**A table of density and minimum direct gap for crystals that contain oxygen**

Using the unnamed code with r2SCAN+D4, I calculated the density and minimum direct gap of 6 crystals that contain oxygen, and these are the values.

| crystal | density (g/cm³) | minimum direct gap (eV) |
|---|---|---|
| MgAl2O4 (Imma) | 3.7 | 5.7 |
| GaInCu2O4 (P-6m2) | 6.4 | 1.4 |
| Al4CN2O (I-42m) | 3.2 | 3.0 |
| SrMg2O3 (Immm) | 4.2 | 4.1 |
| Sr3Al2O6 (I4/mmm) | 4.9 | 2.8 |
| BiO2 (C2/c) | 9.5 | 1.7 |

BiO2 has the highest density in the table (9.5 g/cm³), and Al4CN2O has the lowest density (3.2 g/cm³). Crystals with a higher density mostly have a smaller minimum direct gap. MgAl2O4 and Al4CN2O go against this. MgAl2O4 has the higher density of the two (3.7 g/cm³ against 3.2 g/cm³), but its minimum direct gap of 5.7 eV is larger than the 3.0 eV of Al4CN2O. The mean density is 3.9 g/cm³ for the 3 crystals that contain aluminium and 6.7 g/cm³ for the remaining ones.